The table lists the defect formation energy and density of states near the Fermi level of 12 aluminium vacancies, calculated with PBEsol in Quantum ESPRESSO.

```
crystal,crystal structure,defect,defect formation energy (eV),DOS within 0.4 eV of the Fermi level (states/eV per atom)
AlRu,R-3m,"Al vacancy, −1.5% biaxial strain in the (111) plane, cell of 31 atoms",3.1,0.8
Ti3AlC,Pm-3m,"Al vacancy, cell of 34 atoms",4.0,0.7
TiAl2CoNi2,Amm2,"Al vacancy (next to 4 Al, 4 Co, 4 Ni and 2 Ti), cell of 23 atoms",3.0,0.7
Al6Ni2IrRu3,P4mm,"Al vacancy (next to 6 Al, 2 Ir, 2 Ni and 4 Ru), cell of 23 atoms",3.8,0.5
LaAl3Pd2,P6/mmm,"Al vacancy, cell of 35 atoms",2.1,0.5
ScAl2P3,P-6m2,"Al vacancy, cell of 23 atoms",3.2,0.5
Zr2AlC,P6_3/mmc,"Al vacancy, cell of 31 atoms",2.6,0.5
Ti3AlN4,P3m1,"Al vacancy, cell of 31 atoms",2.7,0.4
Al6CoPt3,P3m1,"Al vacancy (site 1 of 6), cell of 29 atoms",3.1,0.4
Al2Pt,antifluorite,"Al vacancy, cell of 23 atoms",1.3,0.4
Al10WMo,P312,"Al vacancy (site 4 of 5), cell of 35 atoms",2.0,0.3
AlBAsN,Cm,"Al vacancy, cell of 35 atoms",-0.4,0.1
```

Where the density of states near the Fermi level is higher, the defect formation energy is usually higher too. The tendency does not hold for the Al vacancy in LaAl3Pd2 and the Al vacancy in Al6CoPt3. With 0.5 states/eV per atom against 0.4 states/eV per atom, the Al vacancy in LaAl3Pd2 leads in density of states near the Fermi level, while its defect formation energy of 2.1 eV is lower than the 3.1 eV of the Al vacancy in Al6CoPt3. The defect formation energy ranges from -0.4 eV for the Al vacancy in AlBAsN to 4.0 eV for the Al vacancy in Ti3AlC. Each defect is neutral, and its energy is defined by exchange of atoms with the pure elements.